Here you will find 11 point defects in crystals that contain tin, each with its distance to the site's neighbours, change in volume per atom and maximum gap near the Fermi level as calculated in VASP at the PBEsol level.

| crystal | crystal structure | defect | mean distance to neighbours (Å) | change in volume (%) | max. gap near the Fermi level (eV) |
|---|---|---|---|---|---|
| ZrNiSn | half-Heusler | 25% Cu | 2.6635 | 1.0 | 0.32 |
| SnC | P6_3mc | 6.25% B | 2.2025 | 0.9 | 0.63 |
| NaSnN | P6_3mc | 25% Sb | 2.2429 | 0.2 | 0.50 |
| Si2GeSnO8 | Cmm2 | 12.5% H | 2.0430 | 4.6 | 1.35 |
| Hf2SiSnO8 | I-4m2 | Bi-doped, cell of 24 atoms | 2.1513 | 3.2 | 1.75 |
| SiSn5C6 | P31m | N-doped, cell of 36 atoms | 2.1665 | 0.3 | 1.10 |
| SiGeSn2O8 | I-4 | 6.25% Cl | 2.3914 | 9.1 | 0.80 |
| SnF2 | P4_12_12 | 12.5% In | 2.2047 | -1.5 | 1.45 |
| MgCdSn2O6 | R3 | 12.5% In | 2.1833 | 0.2 | 1.64 |
| Sr3Sn2O7 | Cmcm | Sb-doped, cell of 24 atoms | 2.0568 | 1.7 | 1.74 |
| GeSnS4 | I-4 | Bi-doped, cell of 30 atoms | 2.5985 | 2.8 | 1.20 |

The maximum gap near the Fermi level ranges from 0.32 eV for ZrNiSn with 25% Cu up to 1.75 eV for Bi-doped Hf2SiSnO8. In general, where the maximum gap near the Fermi level is larger, the distance to the site's neighbours is smaller, with some exceptions. It does not hold for SnF2 with 12.5% In and N-doped SiSn5C6. Here the crystal with the larger maximum gap near the Fermi level, SnF2 with 12.5% In (1.45 eV against 1.10 eV), is also the one whose distance to the site's neighbours is larger (2.2047 Å against 2.1665 Å). The same break in the trend shows up for Bi-doped GeSnS4 and SnC with 6.25% B. Although Bi-doped GeSnS4 has the larger maximum gap near the Fermi level of the two (1.20 eV versus 0.63 eV), its distance to the site's neighbours (2.5985 Å) is larger than that of SnC with 6.25% B (2.2025 Å). For the 5 crystals that contain oxygen, the mean maximum gap near the Fermi level is 1.46 eV, while the other crystals average 0.87 eV.